### Net spin moment per atom, lattice parameter a and density of states near the Fermi level for a set of crystals of the WC type

The table below lists the net spin moment per atom, lattice parameter a and density of states near the Fermi level of 11 crystals of the WC type, all calculated at the PBEsol level with GPAW 26.7.0.

| crystal | net moment per atom (μB) | a (Å) | DOS within 0.2 eV of the Fermi level (states/eV per atom) |
|---|---|---|---|
| HfCr | 1.05 | 3.042 | 0.951 |
| HfV | 0.55 | 3.032 | 1.412 |
| TiN | 0.22 | 2.874 | 0.679 |
| TaCo | 0.38 | 2.808 | 1.409 |
| CdCo | 0.72 | 2.775 | 1.263 |
| MgCo | 0.64 | 2.744 | 1.277 |
| CoMo | 0.20 | 2.661 | 1.097 |
| NiPd | 0.53 | 2.659 | 1.940 |
| ZnCo | 0.63 | 2.559 | 1.127 |
| VMn | 0.70 | 2.536 | 1.694 |
| FeNi | 1.53 | 2.480 | 0.940 |

Knowing the net spin moment per atom of a crystal in this set would tell one little about its lattice parameter a. At 3.042 Å, the lattice parameter a of HfCr is the largest in the table, whereas that of FeNi, at 2.480 Å, is the smallest.